## Results for crystals that contain indium: minimum optical phonon frequency and Debye temperature

We calculated the minimum optical phonon frequency and Debye temperature of 11 crystals that contain indium with PBEsol as implemented in the unnamed code, and the values are collected in the table.

```
crystal     structure  min. optical phonon at Γ (cm⁻¹)  elastic Debye temperature (K)
Lu3InN4        I4/mmm                            117.5                         477.07
LuGa2InO6       P-3m1                             77.2                         473.78
NaInS2           R-3m                            121.8                         332.14
InNiSn         I4/mmm                             65.9                         274.40
In4SbAs2P         R3m                             29.4                         229.35
Sr2MnInO5F       Pmmm                           -231.3                         500.57
InNi6Sn         P-6m2                             96.0                         388.50
NaInS2          I-42d                             79.3                         187.37
In3AsP2          Imm2                             55.9                         273.38
In5As2P3         Imm2                             46.0                         269.31
AlGa2In3P6       C222                             72.6                         357.13
```

The minimum optical phonon frequency and the Debye temperature did not show any consistent trend with respect to each other in this set. Where a phonon frequency appears as a negative value in the table, it stands for an imaginary frequency. Such frequencies indicated that the structure in this form was not stable.